## Minimum direct gaps for a set of crystals that contain indium

The minimum direct gaps given here for 10 crystals that contain indium are calculated values, obtained with PBE+rVV10L in VASP. Relaxation of the crystal structures had been carried out with PBE+D3(BJ) before these calculations. The mean atomic mass is not a result of the calculations but follows from the chemical formula.

```
crystal           mean atomic mass (u)  minimum direct gap (eV)
VInN2Cl2 (Cm)                     44.1                    1.452
GaInS2 (P-6m2)                    62.2                    1.005
InS (R3m)                         73.4                    0.731
Ga3InSe4 (P3m1)                   80.0                    0.495
In2SeS (R3m)                      85.2                    0.463
GaInSe2 (Cm)                      85.6                    0.431
In8Se5S3 (P3m1)                   88.1                    0.418
GaIn3Se3S (P3m1)                  85.4                    0.396
InSe (R3m)                        96.9                    0.275
InTe (R3m)                       121.2                    0.212
```

The largest minimum direct gap in the table is found for VInN2Cl2 (1.452 eV), the smallest for InTe (0.212 eV). Crystals with a larger minimum direct gap tend to have a lower mean atomic mass. One departure is seen for GaInSe2, whose minimum direct gap of 0.431 eV is larger than the 0.396 eV of GaIn3Se3S, while its mean atomic mass of 85.6 u is higher than the 85.4 u of GaIn3Se3S.